VASP 6.6.1 was used with PBEsol to calculate maximum atomic spin moment, volume per atom and density. The calculations cover 12 crystals of four elements. The table below gives the results. Mean atomic masses are taken from the chemical formulas. They are not outputs of the calculations.

| crystal | structure | max. spin moment of an atom (μB) | volume per atom (Å³) | mean atomic mass (u) | density (g/cm³) |
|---|---|---|---|---|---|
| LaEuV2O8 | I-4m2 | 6.0 | 14.4 | 43.40 | 5.0 |
| FeH4Cl2O2 | C2/m | 3.5 | 11.8 | 18.09 | 2.6 |
| Li2FeP2S6 | P312 | 3.3 | 17.9 | 29.46 | 2.7 |
| Li2Mn3NiO8 | R3m | 2.7 | 9.5 | 26.10 | 4.6 |
| Cs4LiFeBr8 | P4/mmm | 2.6 | 42.5 | 88.12 | 3.4 |
| Li2VMn3O8 | R-3m | 2.5 | 9.5 | 25.54 | 4.5 |
| Ti2VWO8 | C222 | 1.7 | 11.4 | 38.21 | 5.6 |
| KVAgF6 | F-43m | 1.0 | 16.6 | 34.66 | 3.5 |
| NbRuPb2O6 | I4/m | 0.7 | 12.6 | 70.44 | 9.3 |
| Co2NiPtB2 | Fmm2 | 0.7 | 9.4 | 65.54 | 11.6 |
| Co2Ni2Si3Ge | Amm2 | 0.3 | 11.5 | 49.02 | 7.1 |
| Co3Sn2IN | R3m | 0.3 | 15.5 | 79.30 | 8.5 |

Averaged over the 3 crystals that contain cobalt, the maximum atomic spin moment is 0.4 μB. Averaged over the others, it is 2.7 μB. As a rule, the maximum atomic spin moment is smaller in crystals whose density is higher. The tendency does not hold for every pair. For LaEuV2O8, the density is higher than for Cs4LiFeBr8 (5.0 g/cm³ and 3.4 g/cm³), but the maximum atomic spin moment is larger (6.0 μB and 2.6 μB).